**Crystals that contain gallium: mean nearest-neighbour distance, Young's modulus, Debye temperature and longitudinal speed of sound**

We calculated the mean nearest-neighbour distance, Young's modulus, Debye temperature and longitudinal speed of sound of 11 crystals that contain gallium with SevenNet-l3i5. The runs were done in SevenNet. The table shows the results.

| crystal | structure | mean nearest-neighbour distance (Å) | Young's modulus (GPa) | elastic Debye temperature (K) | longitudinal speed of sound (km/s) |
|---|---|---|---|---|---|
| GaAlSb2 | Pmn2_1 | 2.68 | 44 | 203 | 3.51 |
| ZnGaCu2 | P4/mmm | 2.63 | 41 | 189 | 4.00 |
| MgScGaO4 | R3m | 1.99 | 166 | 573 | 7.53 |
| GaInO3 | P6_3/mmc | 2.02 | 185 | 481 | 6.35 |
| VGaGe | Fdd2 | 2.61 | 149 | 377 | 5.58 |
| ScGaP2O8 | P-4 | 1.61 | 34 | 308 | 4.00 |
| ZnGa2In2CuO8 | Pm | 2.00 | 121 | 393 | 5.77 |
| Al3GaIn2Sb3As3 | Cm | 2.59 | 55 | 229 | 4.07 |
| Ga4Sb2AsP | R3m | 2.50 | 64 | 248 | 4.03 |
| Zn2Al2GaInO8 | C2/m | 1.97 | 201 | 567 | 7.07 |
| GaIn3As2N2 | Pm | 2.24 | 51 | 215 | 3.83 |

The mean nearest-neighbour distance is largest for GaAlSb2 (2.68 Å) and smallest for ScGaP2O8 (1.61 Å). The mean nearest-neighbour distance and the Debye temperature tend to move in opposite directions. A larger mean nearest-neighbour distance mostly goes with a lower Debye temperature. GaInO3 is an exception. Its mean nearest-neighbour distance is larger than that of ScGaP2O8 (2.02 Å against 1.61 Å). But its Debye temperature is higher: 481 K against 308 K. For ZnGaCu2, the mean nearest-neighbour distance is 2.63 Å and the Debye temperature is 189 K. For VGaGe, they are 2.61 Å and 377 K. So the mean nearest-neighbour distance matches closely, but the Debye temperature clearly differs.